# Results for crystals of four elements: Poisson's ratio, density, maximum zone-centre phonon frequency without LO shift and elastic constant C11

For 10 crystals of four elements, Poisson's ratio, density, maximum zone-centre phonon frequency without LO shift and elastic constant C11 were calculated with PBEsol using the unnamed plane-wave code. The results are given below.

```
crystal      structure  Poisson's ratio  density (g/cm³)  max. phonon at Γ, no LO shift (cm⁻¹)  C11 (GPa)
CdAg2SnTe4       I-42m           0.3635            6.054                                   179      55.40
Zn3CdTe2Se2       P3m1           0.3252            5.650                                   222      77.61
MgBeGe2As4         I-4           0.2737            4.507                                   483      95.00
CaAlAsO         P6_3mc           0.2504            3.586                                   769     141.04
GaIn3Cd2O8        R-3m           0.3506            6.880                                   603     227.85
ScZrTaO6        P4_2nm           0.3005            6.315                                   817     260.73
TiZn2PbO6           R3           0.3379            7.152                                   662     278.16
HfGe2SnO8          I-4           0.3399            7.630                                   766     390.15
SrCaTa2O6       P4/mmm           0.3421            7.595                                   713     424.93
Zr2NbCN2          P3m1           0.2387            7.533                                   614     500.71
```

The data show a tendency for a higher density to go with a higher elastic constant C11. CdAg2SnTe4 and CaAlAsO deviate from this tendency. CdAg2SnTe4 has the higher density of the two (6.054 g/cm³ against 3.586 g/cm³), yet its elastic constant C11 is lower than that of CaAlAsO (55.40 GPa against 141.04 GPa). The largest value of density is found for HfGe2SnO8, the smallest for CaAlAsO. The two values are 7.630 g/cm³ and 3.586 g/cm³.

Calculations of this kind do not show whether all of these crystals can be made. Some of them exist only on paper.